## Effective electron mass and lattice parameter c across crystals of space group I4_1md that contain oxygen

What we had here were 14 crystals of space group I4_1md that contain oxygen, and for each of them we calculated the effective electron mass and lattice parameter c with PBEsol, using VASP 6.6.1.

<table>
<tr><th>crystal</th><th>electron mass (mₑ)</th><th>c (Å)</th></tr>
<tr><td>ZrTiO4</td><td>1.12</td><td>6.193</td></tr>
<tr><td>SiCO4</td><td>0.48</td><td>7.535</td></tr>
<tr><td>GeSnO4</td><td>0.19</td><td>6.106</td></tr>
<tr><td>HfGeO4</td><td>0.33</td><td>6.141</td></tr>
<tr><td>HfSiO4</td><td>1.30</td><td>5.968</td></tr>
<tr><td>HfSnO4</td><td>0.32</td><td>6.432</td></tr>
<tr><td>TiSiO4</td><td>1.87</td><td>5.717</td></tr>
<tr><td>SnSiO4</td><td>0.28</td><td>5.916</td></tr>
<tr><td>ZrSnO4</td><td>0.35</td><td>6.487</td></tr>
<tr><td>SiGeO4</td><td>0.34</td><td>5.576</td></tr>
<tr><td>VSiO4</td><td>1.73</td><td>5.739</td></tr>
<tr><td>MnCr2O4</td><td>1.13</td><td>8.188</td></tr>
<tr><td>ScTaO4</td><td>0.88</td><td>6.271</td></tr>
<tr><td>HfTiO4</td><td>1.23</td><td>6.144</td></tr>
</table>

Put side by side, effective electron mass and lattice parameter c showed no clear relation for these crystals. ZrTiO4 had an effective electron mass of 1.12 mₑ and MnCr2O4 one of 1.13 mₑ, nearly equal, yet the lattice parameter c of ZrTiO4 was 6.193 Å and that of MnCr2O4 was 8.188 Å.